## Results: longitudinal speed of sound, bulk modulus and density of crystals of space group Cmmm

The table below lists the longitudinal speed of sound, bulk modulus and density of 19 crystals of space group Cmmm, as calculated with PET-MAD-S 1.6 in UPET.

| crystal | longitudinal speed of sound (km/s) | bulk modulus (GPa) | density (g/cm³) |
|---|---|---|---|
| Y2PF3 | 5.7 | 63.7 | 3.063 |
| NaAsF4 | 4.7 | 49.3 | 3.421 |
| Al7Ag | 6.2 | 90.9 | 3.853 |
| TiSO4 | 8.4 | 172.3 | 3.976 |
| Al7Ru | 6.6 | 101.1 | 4.051 |
| TiAl6Mo | 7.6 | 112.2 | 4.188 |
| ZrTiSi2 | 5.8 | 113.4 | 4.976 |
| Sc5InN6 | 8.7 | 190.9 | 5.091 |
| TiTaAl6 | 6.8 | 111.6 | 5.200 |
| Cd2SnF6 | 4.7 | 97.9 | 6.027 |
| Ti2Nb2CN3 | 8.3 | 278.8 | 6.700 |
| Zn6Te5Se | 3.7 | 53.1 | 6.719 |
| V5Sn | 6.0 | 172.0 | 7.116 |
| HfGeO4 | 7.1 | 236.6 | 7.990 |
| HfTiW2O8 | 6.6 | 246.3 | 8.818 |
| InAg2Sn | 3.0 | 60.3 | 8.905 |
| Mo4C3 | 7.5 | 304.0 | 8.981 |
| In2Ag9Au | 3.3 | 81.0 | 10.700 |
| Nb2WMo | 4.6 | 159.0 | 11.459 |

The longitudinal speeds of sound range from 3.0 km/s for InAg2Sn to 8.7 km/s for Sc5InN6. In general, the longitudinal speed of sound is higher where the bulk modulus is higher.

A counterexample is Nb2WMo, whose bulk modulus (159.0 GPa) is higher than that of Al7Ag (90.9 GPa) but whose longitudinal speed of sound (4.6 km/s) is lower than the value for Al7Ag (6.2 km/s). TiSO4 and V5Sn have nearly the same bulk modulus (172.3 GPa and 172.0 GPa) but clearly different longitudinal speeds of sound (8.4 km/s and 6.0 km/s).